Calculated surface energy, density of states near the Fermi level and work function in films that contain carbon

This table covers 12 films that contain carbon. For each crystal it gives surface energy, density of states near the Fermi level and work function, as calculated with PBE in GPAW.

```
crystal         crystal structure   film  surface energy (J/m²)  DOS within 0.2 eV of the Fermi level (states/eV per atom)  work function (eV)
V2CN(110)                  P4/mmm  8.3 Å                    1.1                                                       0.81               3.964
TiNbAlC(11-20)              P-6m2  6.2 Å                    2.5                                                       0.69               3.410
TaNbCN(010)                    Cm  6.0 Å                    2.8                                                       0.66               4.183
ZrWC(11-20)                  P3m1  6.3 Å                    2.7                                                       0.66               3.247
Nb4CN2(100)                I4/mmm  4.4 Å                    1.6                                                       0.64               3.307
NbCr3C4(100)                 C2/m  4.8 Å                    2.4                                                       0.61               3.821
NbW3C4(100)                  Imm2  5.9 Å                    3.3                                                       0.61               4.338
NbWMoC3(010)                 Amm2  8.9 Å                    3.0                                                       0.56               4.197
YNi2B2C(100)               I4/mmm  5.3 Å                    2.2                                                       0.55               4.053
Ti2CN(11-20)                 R-3m  7.6 Å                    3.1                                                       0.35               3.629
GeSnC2(11-20)                 R3m  6.8 Å                    0.6                                                       0.19               4.236
Ge3C(11-20)                  P3m1  3.6 Å                    0.3                                                       0.17               4.323
```

Sorting the table by the surface energy does not bring the densities of states near the Fermi level into any clear order. Of the crystals in the table, NbW3C4(100) has the highest surface energy, at 3.3 J/m². The lowest surface energy belongs to Ge3C(11-20), at 0.3 J/m². Split the table by whether the crystals contain tungsten. The 3 that do have a mean surface energy of 3.0 J/m². The others have a mean of 1.8 J/m².